Computed density and lattice parameter a of crystals of space group P-4m2

For 12 crystals of space group P-4m2, the density and lattice parameter a given here were computed with optB86b-vdW, using VASP. Mean atomic masses are listed for reference. They follow from the formulas rather than from the calculations.

| crystal | density (g/cm³) | mean atomic mass (u) | a (Å) |
|---|---|---|---|
| GaInBi2 | 7.02 | 150.6 | 4.6478 |
| ZrHfSe4 | 6.85 | 97.6 | 4.6051 |
| GaInSb2 | 5.49 | 107.0 | 4.5049 |
| Ge2SnPb | 6.25 | 117.8 | 4.4540 |
| GaAgTe2 | 5.84 | 108.2 | 4.3570 |
| GaAgSe2 | 5.57 | 83.9 | 3.9807 |
| Al2AsP | 3.03 | 40.0 | 3.9577 |
| ZnGeP2 | 4.09 | 50.0 | 3.8408 |
| Ge3C | 5.41 | 57.5 | 3.6466 |
| ZrNbO4 | 6.31 | 41.4 | 3.5773 |
| ZrGeO4 | 5.87 | 38.0 | 3.4508 |
| B2AsN | 4.76 | 27.6 | 2.9937 |

- Crystals with a larger lattice parameter a tend to have a higher mean atomic mass as well, though the trend is not strict.
- Among the crystals that break the pattern are ZrHfSe4 and Ge2SnPb, where a larger lattice parameter a for ZrHfSe4 (4.6051 Å against 4.4540 Å) goes with a lower mean atomic mass (97.6 u against 117.8 u).
- The crystals GaInBi2 and ZrHfSe4 have nearly the same lattice parameter a, 4.6478 Å and 4.6051 Å, but their mean atomic mass differs clearly, at 150.6 u and 97.6 u.
- The largest lattice parameter a in the set belongs to GaInBi2 (4.6478 Å), and the smallest belongs to B2AsN (2.9937 Å).
- Separating out the 4 crystals that contain gallium gives a mean lattice parameter a of 4.3726 Å for that group and 3.8157 Å for the remainder.